Point defects in crystals that contain yttrium: calculated maximum atomic spin moment and maximum gap near the Fermi level

We report the maximum atomic spin moment and maximum gap near the Fermi level of 9 point defects in crystals that contain yttrium. Every value results from a calculation with HSE06@PBE in GPAW. The crystal structures come from a prior relaxation with PBEsol.

```
crystal,crystal structure,defect,max. spin moment of an atom (μB),max. gap near the Fermi level (eV)
Y2Si2O7,C2/m,"Si vacancy, cell of 32 atoms",0.595,2.41
Cs2YAgCl6,Fm-3m,"Te-doped, cell of 30 atoms",0.336,2.60
LaYH2O4,Pm,"H interstitial, cell of 33 atoms",0.181,3.02
LaYTa2O8,P2,"Ta interstitial, cell of 25 atoms",0.362,3.26
YTaO4,P2/c,"W-doped, cell of 24 atoms",0.661,3.50
Y2TaNbO8,C2,"H interstitial, cell of 25 atoms",0.594,4.01
LaYO3,P3m1,"Zr-doped, cell of 30 atoms",0.152,4.22
YAlO3,Imma,"Zr-doped, cell of 40 atoms",0.550,4.91
LuYF6,P2/m,"Zr-doped, cell of 32 atoms",0.670,7.50
```

The largest maximum atomic spin moment belongs to Zr-doped LuYF6 (0.670 μB) and the smallest maximum atomic spin moment to Zr-doped LaYO3 (0.152 μB). The entries do not reveal a consistent dependence of the maximum gap near the Fermi level on the maximum atomic spin moment.